# Density of states near the Fermi level and Fermi velocity of crystals that contain niobium

Table of density of states near the Fermi level and Fermi velocity for 14 crystals that contain niobium. The calculations were done in VASP with rSCAN. The crystal structures were relaxed beforehand with r2SCAN. The mean atomic mass is not a calculated result. It follows directly from the formula.

```
crystal  structure  mean atomic mass (u)  DOS within 0.2 eV of the Fermi level (states/eV per atom)  mean Fermi velocity (×10⁵ m/s)
ZrNbNi2         Pm                  75.4                                                       1.01                             2.0
ZrNbFe2       Amm2                  74.0                                                       1.02                             2.5
NbVSiN         R3m                  46.5                                                       0.91                             3.1
NbSiC2       P-4m2                  36.3                                                       0.66                             3.4
TaNbGe2      P-6m2                 104.8                                                       0.86                             3.9
ZrNbPt2       Amm2                 143.6                                                       0.54                             4.0
TaNbSi2      P-6m2                  82.5                                                       0.81                             4.1
ZrNbIr2       Amm2                 142.1                                                       0.58                             4.1
NbGeSnC       Pmm2                  74.1                                                       0.54                             4.2
NbAg          Pmma                 100.4                                                       0.60                             4.6
TaNbSi2       R-3m                  82.5                                                       0.58                             5.2
NbSi          Cmcm                  60.5                                                       0.51                             5.4
TaNbC2       P-6m2                  74.5                                                       0.42                             6.3
TaNbW2        Pmmm                 160.4                                                       0.72                             6.6
```

The Fermi velocity of TaNbW2 is highest in the table at 6.6 ×10⁵ m/s, while that of ZrNbNi2 is lowest at 2.0 ×10⁵ m/s. Fermi velocity and density of states near the Fermi level tend to move in opposite directions here: where the Fermi velocity is higher, the density of states near the Fermi level is mostly lower. Compare TaNbW2 with ZrNbPt2: Fermi velocity is 6.6 ×10⁵ m/s and 4.0 ×10⁵ m/s, density of states near the Fermi level is 0.72 states/eV per atom and 0.54 states/eV per atom. So TaNbW2 has the higher Fermi velocity but the higher density of states near the Fermi level. Swapping one element for the next one down its group lowers the Fermi velocity each time: TaNbC2 6.3 ×10⁵ m/s, TaNbSi2 (P-6m2) 4.1 ×10⁵ m/s, TaNbGe2 3.9 ×10⁵ m/s. The 4 crystals that contain zirconium have a mean Fermi velocity of 3.1 ×10⁵ m/s. For the others the mean is 4.7 ×10⁵ m/s.